Density of states near the Fermi level and work function of films with (001) faces that contain selenium

I ran PBE calculations in CP2K for 7 films with (001) faces that contain selenium, and the table collects their density of states near the Fermi level and work function. All structures come from an earlier relaxation with PBEsol.

| crystal | crystal structure | film | DOS within 0.2 eV of the Fermi level (states/eV per atom) | work function (eV) |
|---|---|---|---|---|
| PdSeS(001) | P2_1/c | 8.7 Å | 0.3 | 4.72 |
| MnNi2Se3(001) | – | 8 Å, Ni at the surface | 0.7 | 4.68 |
| Ta4GaSe8(001) | F-43m | 15.5 Å | 0.4 | 4.60 |
| Pd4Se(001) | P-42_1c | 8.5 Å | 0.7 | 4.59 |
| MnZn2Se3(001) | – | 8 Å, Zn at the surface | 0.3 | 4.54 |
| MnSe(001) | – | 8 Å, Mn at the surface | 0.3 | 4.35 |
| YSe(001) | rock salt | 11.4 Å | 0.5 | 2.99 |

Work function ranges from 2.99 eV for YSe(001) up to 4.72 eV for PdSeS(001). I looked for a link between density of states near the Fermi level and work function here and did not find a clear one.